Calculated density and mean nearest-neighbour distance for crystals that contain palladium

For 11 crystals that contain palladium, the density and mean nearest-neighbour distance given here come from r2SCAN calculations run in VASP 6.6.1. Unlike the other columns, the mean atomic mass follows directly from the formula.

\begin{tabular}{lrrr}
\hline
crystal & density (g/cm³) & mean atomic mass (u) & mean nearest-neighbour distance (Å) \\
\hline
PdPt3Te8 (R-3) & 9.662 & 142.71 & 2.733 \\
Ni3Pd2IrSi3 (Amm2) & 9.872 & 73.93 & 2.323 \\
Pd3Sn (Cu3Au type) & 11.299 & 109.49 & 2.834 \\
Ni3PdB2 (Pm) & 8.341 & 50.69 & 2.042 \\
Hg2PdPt3Te6 (P-3m1) & 10.156 & 154.87 & 2.682 \\
Cs4PdPtC4 (P-3m1) & 4.967 & 88.12 & 2.237 \\
Pd3PtGe4 (Cmc2\_1) & 10.306 & 100.61 & 2.491 \\
SrAuPdGe2 (I-4m2) & 8.645 & 107.25 & 2.738 \\
PdPt3Si4 (P2\_1/m) & 11.106 & 100.50 & 2.424 \\
TaPd3 (I4/mmm) & 13.622 & 125.05 & 2.757 \\
Pd2Mo (Immm) & 11.504 & 102.93 & 2.728 \\
\hline
\end{tabular}

Among these crystals, the largest mean nearest-neighbour distance belongs to Pd3Sn and the smallest mean nearest-neighbour distance to Ni3PdB2. The mean atomic mass tends to follow the mean nearest-neighbour distance: a larger mean nearest-neighbour distance usually comes with a higher mean atomic mass. The tendency does not hold for Pd3Sn and Hg2PdPt3Te6. With a larger mean nearest-neighbour distance (2.834 Å against 2.682 Å), Pd3Sn still has a lower mean atomic mass (109.49 u against 154.87 u).